# Computed band gaps of crystals of space group R-3 that contain oxygen

Let's look at 8 crystals of space group R-3 that contain oxygen. We use SIESTA 5.4.2 with PBE to calculate their band gaps, and the table sums them up. Before these calculations, we relax the crystal structures with a different method, PBEsol. The mean atomic mass in the table doesn't come from the calculations. We get it straight from the formula.

```
crystal     band gap (eV)  mean atomic mass (u)
Al2O3                 5.9                    20
Ba2CdB6O12            4.7                    31
Li2MgC2O6             4.5                    14
NaNbO3                4.1                    33
SiGe3O8               1.6                    31
TiMnO3                1.3                    30
Ba2CuB6O12            0.0                    28
Ba2CoB6O12            0.0                    28
```

Mean atomic mass goes up and down with no clear relation to band gap in these crystals.